## Films that contain nitrogen and their calculated ionisation energy, minimum direct gap and electron affinity

For 17 films that contain nitrogen, I computed the ionisation energy, minimum direct gap and electron affinity with GPAW at the HSE06@PBE level, and the results are collected in the following table. The geometry of each crystal comes from a prior relaxation with r2SCAN.

| crystal | crystal structure | film | ionisation energy (eV) | minimum direct gap (eV) | electron affinity (eV) |
|---|---|---|---|---|---|
| Ge2SiN4(010) | P2_1/m | 7.6 Å | 6.7 | 2.3 | 4.454 |
| AlGa3P2N2(010) | Cm | 5.3 Å | 6.1 | 1.9 | 4.138 |
| B4PN3(010) | Cm | 6.8 Å | 6.4 | 2.9 | 4.024 |
| Al2GaN3(11-20) | P-3m1 | 8.7 Å | 5.5 | 1.7 | 3.815 |
| GeSnN2(010) | Ima2 | 3.8 Å | 5.4 | 2.0 | 3.602 |
| YGaIn2N4(010) | Cm | 7.1 Å | 5.2 | 1.9 | 3.377 |
| ZrBN2Cl(100) | I-4m2 | 7.8 Å | 7.2 | 4.0 | 3.307 |
| ZnSiN2(100) | Pna2_1 | 13.1 Å | 6.5 | 3.5 | 2.987 |
| SrZn2N2(11-20) | P-3m1 | 7.1 Å | 4.2 | 1.4 | 2.845 |
| Al2PN(010) | Cm | 10.4 Å | 6.2 | 3.5 | 2.832 |
| Al2GaB3N6(10-10) | P31m | 4.3 Å | 5.9 | 3.3 | 2.646 |
| Na3PN2O6(010) | Imm2 | 15.7 Å | 6.5 | 4.2 | 2.335 |
| NaTaN2(11-20) | R-3m | 7.8 Å | 4.4 | 2.1 | 2.309 |
| CaLiN(010) | Pnma | 7.3 Å | 3.8 | 1.8 | 2.122 |
| Hf2N2O(101) | I4/mmm | 3.7 Å | 6.0 | 4.6 | 1.951 |
| Ca2ZnN2(100) | I4/mmm | 3.6 Å | 2.7 | 1.3 | 1.442 |
| Li4HN(001) | I4_1/a | 4.9 Å | 3.3 | 2.1 | 1.296 |

Where one crystal has a higher ionisation energy than another, its minimum direct gap is in most cases larger too. Ge2SiN4(010) does not fit this tendency: its ionisation energy is higher than that of Hf2N2O(101) (6.7 eV against 6.0 eV), yet its minimum direct gap is smaller (2.3 eV against 4.6 eV). Another case I found runs against the trend as well. For Al2GaN3(11-20) the ionisation energy is 5.5 eV and for Li4HN(001) it is 3.3 eV, so Al2GaN3(11-20) has the higher ionisation energy. Even so, the minimum direct gap of Al2GaN3(11-20), 1.7 eV, is smaller than that of Li4HN(001), 2.1 eV. Of the crystals in the table, 3 contain boron. Their mean minimum direct gap is 3.4 eV, compared with 2.5 eV for the remaining ones. The ionisation energy does not separate AlGa3P2N2(010) and Hf2N2O(101) (6.1 eV against 6.0 eV), but the minimum direct gap does, at 1.9 eV and 4.6 eV. Hf2N2O(101) has the largest minimum direct gap in the table, at 4.6 eV, while Ca2ZnN2(100) has the smallest, at 1.3 eV.